**Calculated density of states near the Fermi level and work function of films with (100) faces**

The following data cover 9 films with (100) faces. Their density of states near the Fermi level and work function were calculated with PBEsol+D3(BJ), using GPAW. The structures used had previously been relaxed with PBEsol.

| crystal | crystal structure | film | DOS within 0.2 eV of the Fermi level (states/eV per atom) | work function (eV) |
|---|---|---|---|---|
| Cu3Sn(100) | Pmmn | 4.3 Å | 0.51 | 4.6 |
| InAgSe2(100) | P4/nmm | 3.9 Å | 0.23 | 4.2 |
| LiLaBi2(100) | P4/nmm | 9.1 Å | 0.44 | 3.8 |
| CuAu3Sn4(100) | C2/m | 16.1 Å | 0.43 | 4.2 |
| Si3GeC2(100) | I-4m2 | 9.8 Å | 0.13 | 4.5 |
| RbO2(100) | – | 10 Å, Rb at the surface | 1.96 | 3.8 |
| BaAl4(100) | I4/mmm | 6.8 Å | 0.63 | 3.7 |
| MgGaN(100) | P4/nmm | 7.9 Å | 0.18 | 3.7 |
| InSb(100) | I-4m2 | 14.5 Å | 0.46 | 4.3 |

There is no evident connection here between work function and density of states near the Fermi level.